Crystals of three elements: density of states near the Fermi level and Young's modulus

The values in the table are computed ones: the density of states near the Fermi level and Young's modulus of 11 crystals of three elements, from LDA runs in GPAW.

| crystal | DOS within 0.2 eV of the Fermi level (states/eV per atom) | Young's modulus (GPa) |
|---|---|---|
| WSiGe (I4mm) | 0.2 | 410.5 |
| Be2CuAs2 (P-3m1) | 0.3 | 102.2 |
| AlCuPt (Imm2) | 0.3 | 182.2 |
| AlGaAu (half-Heusler) | 0.3 | 85.4 |
| YAg2Sn (Heusler) | 0.3 | 57.5 |
| TaClF3 (cubic perovskite) | 0.3 | 140.9 |
| MgAgSn (half-Heusler) | 0.3 | 71.4 |
| TaMoC2 (P-6m2) | 0.5 | 484.5 |
| ScHg3C (Pm-3m) | 0.6 | 38.0 |
| Nb2WMo (P2/m) | 0.6 | 239.2 |
| YAlRh3 (cubic perovskite) | 0.9 | 109.5 |

In the Young's modulus column the two ends are TaMoC2 and ScHg3C: TaMoC2 has the highest Young's modulus with 484.5 GPa, and ScHg3C the lowest Young's modulus with 38.0 GPa. We looked for a trend between the density of states near the Fermi level and the Young's modulus here and found none worth stating.